## Maximum shift of a host atom and defect formation energy of fluorine interstitials in crystals that contain tellurium

Values of maximum shift of a host atom and defect formation energy for 7 fluorine interstitials in crystals that contain tellurium follow. They were calculated with rev-vdW-DF2 in Quantum ESPRESSO.

| crystal | crystal structure | defect | max. shift of a host atom (Å) | defect formation energy (eV) |
|---|---|---|---|---|
| TiMoTe4 | P-6m2 | F interstitial, +1.5% biaxial strain in the (0001) plane, cell of 25 atoms | 0.1 | -2.81 |
| Hf2TeSeS2 | Pm | F interstitial, cell of 25 atoms | 0.5 | -2.44 |
| GeSb2Te2Se2 | R3m | F interstitial, cell of 29 atoms | 0.5 | -2.13 |
| HfTe2 | CdI2 type | F interstitial, −2.4% biaxial strain in the (0001) plane, cell of 28 atoms | 0.3 | -2.12 |
| Ge2As2Te5 | P-3m1 | F interstitial, cell of 37 atoms | 0.1 | -1.74 |
| TiWTe2Se2 | P-6m2 | F interstitial, cell of 25 atoms | 0.3 | -1.61 |
| MoTe2 | P6_3/mmc | F interstitial, +2% biaxial strain in the (0001) plane, cell of 25 atoms | 0.4 | -0.85 |

At -0.85 eV, the defect formation energy of the F interstitial in MoTe2 is the highest defect formation energy in the table. At -2.81 eV, that of the F interstitial in TiMoTe4 is the lowest defect formation energy. The maximum shift of a host atom does not follow the defect formation energy in any clear way here. The defect formation energy hardly separates the F interstitial in GeSb2Te2Se2 (-2.13 eV) from the F interstitial in HfTe2 (-2.12 eV), while the maximum shift of a host atom does, at 0.5 Å and 0.3 Å.